### Table of net spin moment per atom and degree of spin polarisation near the Fermi level for crystals of four elements

The following table holds calculated values. It gives the net spin moment per atom and degree of spin polarisation near the Fermi level for 6 crystals of four elements. The calculations used LDA in PySCF 2.15.1. All structures had already been relaxed with PBEsol. This is a different method from the one used for the values. The mean atomic mass is fixed by the composition. It was not calculated.

```
crystal    structure  net moment per atom (μB)  degree of spin polarisation (%)  mean atomic mass (u)
MnCoCuPt        Pmmm                       1.3                               19                    93
MnCoNiPt        Pmmm                       1.2                               17                    92
FeSbTe2S2      P-6m2                       0.2                               13                    83
TiSiSnC         Pmm2                       0.2                                3                    52
Ba2MnFeO6     P4/mmm                       0.7                               64                    48
TiVCrN3         P3m1                       0.4                                8                    32
```

The table shows a tendency. The degree of spin polarisation near the Fermi level mostly grows with the net spin moment per atom. MnCoCuPt and Ba2MnFeO6 form an exception. MnCoCuPt has the larger net spin moment per atom of the two, with 1.3 μB against 0.7 μB. Its degree of spin polarisation near the Fermi level, however, is lower, with 19 % against 64 %. Consider the 3 crystals that contain manganese. Their net spin moment per atom has a mean of 1.1 μB. The other crystals have a mean net spin moment per atom of 0.3 μB.